# Computed mean nearest-neighbour distance and density of crystals that contain tantalum

For 13 crystals that contain tantalum the mean nearest-neighbour distance and density were computed with PBE+D3(BJ), using GPAW 26.7.0, and the results are listed below.

| crystal | structure | mean nearest-neighbour distance (Å) | density (g/cm³) |
|---|---|---|---|
| TaRe2WTe8 | Pm | 2.717 | 9.9 |
| TaMoTe2Se2 | P-6m2 | 2.665 | 8.6 |
| TaAsBr | P-3m1 | 2.631 | 9.2 |
| HfTa2MoSe8 | P3m1 | 2.599 | 8.1 |
| TaWSe4 | Pmmn | 2.550 | 9.2 |
| TaReW2Se8 | P-6m2 | 2.543 | 9.4 |
| Ta4Se5S3 | Pm | 2.516 | 8.2 |
| TaWTeS3 | P3m1 | 2.491 | 8.3 |
| Ta4NiS8 | P-3m1 | 2.440 | 7.7 |
| Ta2WMoS8 | Cm | 2.422 | 6.9 |
| TaFeP2Cl2 | P-6m2 | 2.401 | 6.2 |
| TaSbC2 | P3m1 | 2.107 | 8.0 |
| TaAlO4 | P-6m2 | 2.018 | 6.7 |

The highest density in the table belongs to TaRe2WTe8 (9.9 g/cm³), and the lowest to TaFeP2Cl2 (6.2 g/cm³). The mean nearest-neighbour distance and the density broadly move together here. A larger mean nearest-neighbour distance usually means a higher density, though not in every case. The trend does not hold everywhere. TaMoTe2Se2 has a larger mean nearest-neighbour distance than TaReW2Se8 (2.665 Å vs. 2.543 Å), and still its density (8.6 g/cm³) is lower than that of TaReW2Se8 (9.4 g/cm³). The 3 crystals that contain tellurium have a mean density of 8.9 g/cm³, while the rest average 8.0 g/cm³.